Below are the change in volume per atom, substitution energy and distance to the site's neighbours of 13 bismuth-doped crystals. We calculated them with MACE-MPA-0, using MACE 0.3.16.

```
crystal     crystal structure                      defect  change in volume (%)  substitution energy (eV)  mean distance to neighbours (Å)
MnZn2Te3                 Imm2  Bi-doped, cell of 36 atoms                   0.0                       1.5                            2.745
SiGe              zinc blende  Bi-doped, cell of 32 atoms                   2.1                       0.9                            2.682
Ga2CuAsSe2              I-4m2  Bi-doped, cell of 30 atoms                   2.2                       1.7                            2.689
ZnS                       R3m  Bi-doped, cell of 40 atoms                   2.0                       3.2                            2.589
Si5SnC6                    Cm  Bi-doped, cell of 48 atoms                   1.0                       2.2                            2.229
CaPbS2                   R-3m  Bi-doped, cell of 28 atoms                   0.9                       4.1                            2.873
Mg3Zn2CdO6               P3m1  Bi-doped, cell of 36 atoms                   4.5                       4.8                            2.332
CdSe              zinc blende  Bi-doped, cell of 32 atoms                   1.9                       1.5                            2.894
GeSn2Te4                  P-1  Bi-doped, cell of 35 atoms                   0.9                       0.0                            3.163
PtS                  P4_2/mmc  Bi-doped, cell of 32 atoms                   2.8                       0.8                            2.713
Ti3NbCN3                  R3m  Bi-doped, cell of 32 atoms                   4.8                       8.4                            2.332
Li2TiSiO5              P4/nmm  Bi-doped, cell of 36 atoms                   5.1                       7.1                            2.092
Li3Zn                   Fm-3m  Bi-doped, cell of 32 atoms                   3.2                      -1.4                            2.895
```

Of all the crystals here, Bi-doped GeSn2Te4 has the largest distance to the site's neighbours: 3.163 Å. At the other end sits Bi-doped Li2TiSiO5, with 2.092 Å. On the whole, a crystal with a larger distance to the site's neighbours has a lower substitution energy. This is a tendency, not a law. Bi-doped CaPbS2 is an exception. Its distance to the site's neighbours is larger than that of Bi-doped SiGe (2.873 Å against 2.682 Å). Yet its substitution energy is higher: 4.1 eV against 0.9 eV. Compare Bi-doped CaPbS2 and Bi-doped Li3Zn. The distance to the site's neighbours is nearly equal, 2.873 Å against 2.895 Å, but the substitution energy is not: 4.1 eV for Bi-doped CaPbS2, -1.4 eV for Bi-doped Li3Zn. Take the averages. The 3 crystals that contain silicon come to 2.334 Å in distance to the site's neighbours, and the rest to 2.723 Å. We treat neutral defects only. Their energies refer to exchange of atoms with the pure elements.